The table below lists density, elastic constant C12, elastic constant C33 and elastic constant C13 for 16 crystals that contain sodium, calculated with SevenNet-0+D3(BJ) in SevenNet 0.13.0.

| crystal | structure | density (g/cm³) | C12 (GPa) | C33 (GPa) | C13 (GPa) |
|---|---|---|---|---|---|
| NaLiTa2O6 | R3 | 7.1 | 53 | 218.58 | 78.86 |
| NaTaO2 | P6_3/mmc | 9.1 | 177 | 263.88 | 93.89 |
| NaSn2BiO6 | P4/mmm | 7.1 | 74 | 311.39 | 96.70 |
| Na4SrTe2F2 | P4/mmm | 2.8 | 21 | 11.63 | -0.17 |
| K3NaSe2O8 | P-3m1 | 3.1 | 24 | 79.19 | 14.83 |
| NaSbS3 | R3c | 3.5 | 49 | 43.79 | 33.18 |
| NaNbO3 | R3c | 4.4 | 78 | 175.41 | 70.87 |
| NaHf2BiO6 | P4/mmm | 8.4 | 75 | 335.46 | 104.81 |
| NaNbS3 | R3c | 3.3 | 47 | 62.84 | 38.04 |
| CsNaF2 | R-3m | 4.2 | 24 | 54.30 | 21.03 |
| K3NaS2O8 | P-3m1 | 2.7 | 27 | 77.35 | 15.32 |
| KNa4AuSb2 | R-3m | 4.3 | 22 | 26.33 | 14.61 |
| NaLiBi2O6 | R32 | 7.0 | 81 | 123.90 | 65.42 |
| Na2TaNbO6 | R3 | 5.7 | 80 | 192.50 | 79.80 |
| NaTaS3 | R3c | 4.7 | 50 | 60.66 | 34.27 |
| NaVS3 | R3c | 2.9 | 68 | 60.66 | 41.64 |

Elastic constant C13 and density tend to rise together: where elastic constant C13 is higher, density is usually higher. Compare NaVS3 and KNa4AuSb2: NaVS3 has the higher elastic constant C13 (41.64 GPa, 14.61 GPa), yet its density of 2.9 g/cm³ is lower than that of KNa4AuSb2, 4.3 g/cm³. Of the crystals, 3 contain bismuth. Their density averages 7.5 g/cm³, against 4.4 g/cm³ for the remainder.